### Calculated volume per atom and minimum direct gap of crystals of three elements

The table below lists the volume per atom and minimum direct gap of 9 crystals of three elements, all calculated with PBE+D3(BJ) in VASP 6.6.1.

```
crystal           volume per atom (Å³)  minimum direct gap (eV)
ScH3O3 (P2_1/c)                    9.0                     5.06
CsBrF6 (R-3)                      18.6                     3.97
MgZrO3 (P4mm)                     14.3                     2.83
AlB3N4 (C2/m)                      9.7                     2.42
WTeSe (P6_3mc)                    21.9                     1.38
AlB7As8 (Fmm2)                    18.4                     0.62
BaMg2Bi2 (P-3m1)                  33.4                     0.57
HfPtSe4 (C2/m)                    22.7                     0.49
HfTiS4 (C2/c)                     19.8                     0.42
```

Crystals whose volume per atom is larger mostly turn out to have a smaller minimum direct gap. CsBrF6 and AlB3N4 are a case where the tendency fails, since CsBrF6 has the larger volume per atom (18.6 Å³ compared with 9.7 Å³) but a minimum direct gap that is larger (3.97 eV compared with 2.42 eV).